Crystals that contain nitrogen: calculated band gaps

We used VASP with r2SCAN to calculate the band gaps of 9 crystals that contain nitrogen, and the table summarizes what came out. We took structures that had already been relaxed with PBEsol. Unlike the other columns, the mean atomic mass comes straight from the chemical formula and was not calculated.

```
crystal,structure,band gap (eV),mean atomic mass (u)
YAl3Ga2N6,P3m1,2.55,33
Al3Ga3In2N8,Pm,1.90,39
ZrHfN2,P-3m1,0.00,74
Sc3Ga2N5,I4/mmm,0.60,34
Y5InN6,C2/m,1.05,54
Nb4N3,I4/mmm,0.00,59
B4Sb2PN,R3m,0.00,41
Hf3V2N5,Immm,0.00,71
Al4GaN5,R3m,3.48,25
```

As a rule, though not in every case, the crystals with a higher mean atomic mass are those with a smaller band gap. Al3Ga3In2N8 and Sc3Ga2N5 go against this tendency: with a mean atomic mass of 39 u, Al3Ga3In2N8 exceeds Sc3Ga2N5 (34 u) in this respect, yet its band gap, 1.90 eV, is larger than that of Sc3Ga2N5, 0.60 eV. The mean band gap is 2.64 eV among the 3 crystals that contain aluminium and 0.28 eV among those that do not.